For 17 crystals that contain selenium, we worked out the band gaps. The method was LDA, and the program was GPAW 26.7.0. The table shows the values. The crystal structures were relaxed with PBE before these calculations. The column with the mean atomic mass needs no calculation. The formula is enough to find it.

| crystal | structure | mean atomic mass (u) | band gap (eV) |
|---|---|---|---|
| HfSe2 | I-42d | 112.1 | 1.89 |
| Mg4Te3Se | P3m1 | 69.9 | 1.65 |
| NaBiSe2 | R-3m | 97.5 | 0.92 |
| Sc2AlGaSe6 | R3 | 66.0 | 0.77 |
| Rb5AgSe3 | P-62m | 85.8 | 0.66 |
| In2CdTe2Se2 | C2 | 107.9 | 0.51 |
| MgPbTeSe | R3m | 109.5 | 0.45 |
| TaNbSe5 | Cm | 95.5 | 0.44 |
| ZnSnTeSe | R3m | 97.7 | 0.23 |
| ZnCd3Te2Se2 | Cmm2 | 102.0 | 0.21 |
| ZnHgTeSe | P3m1 | 118.1 | 0.00 |
| Zn2Hg3Te4Se | Cm | 132.2 | 0.00 |
| Cd2HgSeS2 | P3m1 | 94.8 | 0.00 |
| Y4NbBi2SbSe14 | C2/m | 95.2 | 0.00 |
| ZrHfSe4 | P4/mmm | 97.6 | 0.00 |
| GaGeBiSe4 | I-4m2 | 95.3 | 0.00 |
| ZnPbSe2 | R-3m | 107.6 | 0.00 |

The 3 crystals that contain mercury have a mean band gap of 0.00 eV. For the rest, the mean is 0.55 eV. In this table, the band gap and the mean atomic mass do not seem to be related.